Calculated density, maximum zone-centre phonon frequency without LO shift and minimum optical phonon frequency of crystals that contain tellurium

The following table holds the density, maximum zone-centre phonon frequency without LO shift and minimum optical phonon frequency of 9 crystals that contain tellurium. The values come from calculations in MACE 0.3.16 with MACE-MPA-0+D3(BJ).

| crystal | density (g/cm³) | max. phonon at Γ, no LO shift (cm⁻¹) | min. optical phonon at Γ (cm⁻¹) |
|---|---|---|---|
| P2TeO8 (C2/m) | 3.78 | 1203 | -71 |
| As2TeS2 (I4_1md) | 4.32 | 362 | -30 |
| AlCuTe2 (I-42d) | 5.30 | 310 | 54 |
| Zn2TeSe (P-4m2) | 5.46 | 195 | 49 |
| Sb2Te2Se (R-3m) | 6.43 | 180 | 53 |
| ZnCdTe2 (P-4m2) | 5.67 | 169 | 35 |
| HgZnTe2 (P3m1) | 6.80 | 168 | 30 |
| Cd2TeSe (P-4m2) | 5.63 | 163 | 29 |
| Hg2TeSe (P-4m2) | 7.76 | 139 | 15 |

Crystals with a higher density tend to have a lower maximum zone-centre phonon frequency without LO shift. The tendency does not hold for Sb2Te2Se compared with Cd2TeSe. Although the density of Sb2Te2Se is higher, at 6.43 g/cm³ against 5.63 g/cm³, its maximum zone-centre phonon frequency without LO shift of 180 cm⁻¹ is higher than the 163 cm⁻¹ of Cd2TeSe. In the series Zn2TeSe 195 cm⁻¹, Cd2TeSe 163 cm⁻¹, Hg2TeSe 139 cm⁻¹, one element moves down a group of the periodic table, and the maximum zone-centre phonon frequency without LO shift falls at every step. Phonon frequencies below zero in this table are imaginary frequencies written with a negative sign. They indicate that this form of the structure is not stable.